This table holds the mean nearest-neighbour distance and formation energy for 11 crystals of space group Pmm2 that contain arsenic. None of it is measured: the numbers were computed with PBEsol, using VASP. The mean atomic mass is not a calculated result. It follows directly from the formula.

\begin{tabular}{lrrr}
\hline
crystal & mean nearest-neighbour distance (Å) & mean atomic mass (u) & formation energy (eV/atom) \\
\hline
Ga4In4Sb5As3 & 2.62 & 98.23 & -0.12 \\
GaInBiAs & 2.61 & 117.11 & -0.04 \\
AlIn5Sb2As4 & 2.61 & 95.36 & -0.17 \\
AlGa5Sb5As & 2.61 & 88.28 & -0.15 \\
Al8SbAs6P & 2.45 & 51.13 & -0.39 \\
Ga3InSbAs2P & 2.45 & 78.32 & -0.23 \\
Ga4SbAs2P & 2.43 & 72.68 & -0.26 \\
CoPtAsP & 2.36 & 89.98 & -0.31 \\
CoPdAsP & 2.34 & 67.81 & -0.34 \\
CoNiAsP & 2.31 & 55.88 & -0.42 \\
Al3BAs2P2 & 2.28 & 37.94 & -0.26 \\
\hline
\end{tabular}

If you sort by mean atomic mass, you will see the formation energy climb along with it for most of the crystals, though not for every one. For CoPdAsP and Al3BAs2P2 the rule breaks down. The mean atomic mass is 67.81 u for CoPdAsP and 37.94 u for Al3BAs2P2, while the formation energy is −0.34 eV/atom for CoPdAsP and −0.26 eV/atom for Al3BAs2P2, so the formation energy of CoPdAsP is lower.